Properties of films with (001) faces: minimum direct gap and ionisation energy

This table collects calculated minimum direct gap and ionisation energy for 10 films with (001) faces. All values come from SCAN calculations carried out in VASP. Structural relaxation had been carried out earlier with r2SCAN.

```
crystal	crystal structure	film	minimum direct gap (eV)	ionisation energy (eV)
Li2SO4(001)	P2_1/c	7.9 Å	6.52	7.324
RbF(001)	rock salt	17.2 Å	5.75	6.061
Ta2O5(001)	C2/c	13.4 Å	3.29	8.768
SiGeO4(001)	P2_1/c	9.4 Å	3.28	7.510
ZrTiO4(001)	P2_1	5.1 Å	3.13	4.878
MgC2(001)	I4/mmm	11.2 Å	2.90	7.083
GeO2(001)	P4_12_12	18.0 Å	2.68	8.350
AgReO4(001)	I4_1/a	5.7 Å	2.36	7.348
PbSe(001)	rock salt	6.2 Å	1.53	4.601
PbO2(001)	rutile	3.4 Å	1.45	8.239
```

Across the table, the ionisation energy does not follow the minimum direct gap in any evident way. The minimum direct gap is largest for Li2SO4(001) and smallest for PbO2(001), the two values being 6.52 eV and 1.45 eV.